The following 7 films that contain sulfur were calculated with optB86b-vdW in VASP, and the table gives their electron affinity, band gap and ionisation energy. Structures were taken from a prior relaxation with r2SCAN.

| crystal | crystal structure | film | electron affinity (eV) | band gap (eV) | ionisation energy (eV) |
|---|---|---|---|---|---|
| K4HfCS6(010) | Imm2 | 5.7 Å | 2.20 | 1.903 | 4.11 |
| CsLuS2(11-20) | R-3m | 7.9 Å | 2.07 | 2.281 | 4.35 |
| Zn5TeS4(100) | I-4m2 | 7.8 Å | 3.81 | 1.376 | 5.19 |
| Cd3SeS2(010) | Imm2 | 12.6 Å | 4.71 | 1.197 | 5.90 |
| Mg2SnS3(10-10) | P-3m1 | 6.6 Å | 3.71 | 2.187 | 5.89 |
| ZnHgS2(11-20) | R3m | 7.9 Å | 4.66 | 1.361 | 6.02 |
| ZnS(10-10) | wurtzite | 13.1 Å | 3.88 | 2.205 | 6.09 |

A larger band gap mostly goes with a smaller electron affinity in this set. A counterexample is ZnS(10-10) against K4HfCS6(010): its band gap is larger (2.205 eV against 1.903 eV), but its electron affinity of 3.88 eV is larger than the 2.20 eV of K4HfCS6(010). Of the crystals listed, CsLuS2(11-20) has the largest band gap, at 2.281 eV, and Cd3SeS2(010) the smallest, at 1.197 eV.